### Table of transverse speed of sound, density and maximum zone-centre phonon frequency without LO shift for crystals of space group P6_3/mmc

Listed are 19 crystals of space group P6_3/mmc with their transverse speed of sound, density and maximum zone-centre phonon frequency without LO shift, each calculated with PET-OMat-S in UPET 0.3.1.

```
crystal	transverse speed of sound (km/s)	density (g/cm³)	max. phonon at Γ, no LO shift (cm⁻¹)
CrMoN2	4.85	8.060	612
Ti3CrC2	4.36	5.025	701
Ti4CrN3	4.25	5.324	577
Co2Mo	3.32	9.856	391
Ni2Mo	3.28	9.707	417
Al3Rh	3.24	4.906	370
Hf4AlN3	3.16	11.812	538
ScIn3C3	3.11	6.404	597
LuIn3C3	2.87	8.091	574
Zr2RuC	2.76	7.777	511
AlW3C2	2.75	13.327	640
Ta2GaFe3	2.71	12.213	358
Zr2AgC	2.49	7.196	535
ScInCu	2.41	6.521	253
ScCr2	2.33	5.549	290
HfCuSn	2.20	10.799	204
GdAlCu	2.17	6.750	275
GdAgPb	1.69	10.249	142
La2Ir2I	1.60	8.883	207
```

Of the crystals listed, CrMoN2 has the highest transverse speed of sound, at 4.85 km/s, and La2Ir2I the lowest transverse speed of sound, at 1.60 km/s. Where the transverse speed of sound is higher, the maximum zone-centre phonon frequency without LO shift is mostly higher too. An exception is Co2Mo: its transverse speed of sound is higher than that of AlW3C2 (3.32 km/s against 2.75 km/s), yet its maximum zone-centre phonon frequency without LO shift is lower (391 cm⁻¹ against 640 cm⁻¹).